**Screening of crystals of space group Pmmm that contain silicon by volume per atom and lattice parameter b**

For this screening we calculated the volume per atom and lattice parameter b of 7 crystals of space group Pmmm that contain silicon using r2SCAN+rVV10 as implemented in VASP 6.6.1, and the results are collected in the table.

| crystal | volume per atom (Å³) | b (Å) |
|---|---|---|
| Ti3WSi4 | 14.35 | 4.36 |
| Ti3TaSi4 | 14.69 | 4.35 |
| ZrHfSi2 | 17.77 | 3.88 |
| ZrWSi2 | 15.87 | 3.91 |
| Ti3VSi4 | 13.93 | 4.20 |
| Ti3NbSi2Ge2 | 15.56 | 4.56 |
| HfTiSiGe | 16.66 | 4.74 |

Across this set, knowing the lattice parameter b of a crystal says little about its volume per atom. Among these crystals, HfTiSiGe has the largest lattice parameter b, at 4.74 Å, while ZrHfSi2 has the smallest lattice parameter b, at 3.88 Å.